Table of mean nearest-neighbour distance and density for crystals that contain germanium

The table below lists the mean nearest-neighbour distance and density of 16 crystals that contain germanium, calculated with rigid-ion Morse in LAMMPS 22 Jul 2025. Unlike the other columns, the mean atomic mass is not computed but simply read off from the formula.

```
crystal     structure  mean atomic mass (u)  mean nearest-neighbour distance (Å)  density (g/cm³)
GeSnO4       P2_12_12                    43                                 1.90            6.697
Ge2SnO6          C222                    40                                 1.74            3.458
Zr3GeO8          Pmmm                    40                                 2.01            5.455
Zr2GeO6         P-3m1                    39                                 2.09            6.239
ZrGeO4         P4/mmm                    38                                 2.13            6.247
ZnGeO3           Pnma                    37                                 1.91            6.658
ZrGe2O6          C222                    37                                 1.75            3.033
ZrGe3O8         P-4m2                    36                                 1.89            5.347
MnGeO3            R-3                    35                                 1.90            5.536
SiGe2SnO8        P3m1                    35                                 1.69            2.687
Zr2SiGeO8         R3m                    34                                 1.72            2.233
MgZnGe4O10       Amm2                    34                                 1.82            5.240
Si2GeSnO8        P3m1                    31                                 1.67            2.521
TiGeO4          P-3m1                    31                                 1.74            2.321
ZrSi2GeO8          Pm                    29                                 1.81            4.970
TiSi2GeO8          Pm                    25                                 1.83            4.625
```

ZrGeO4 has the largest mean nearest-neighbour distance in the table, at 2.13 Å, and Si2GeSnO8 the smallest, at 1.67 Å. Crystals with a larger mean nearest-neighbour distance mostly have a higher density as well. It does not hold for Zr2GeO6 and GeSnO4. Here the crystal with the larger mean nearest-neighbour distance, Zr2GeO6 (2.09 Å against 1.90 Å), is also the one whose density is lower (6.239 g/cm³ against 6.697 g/cm³).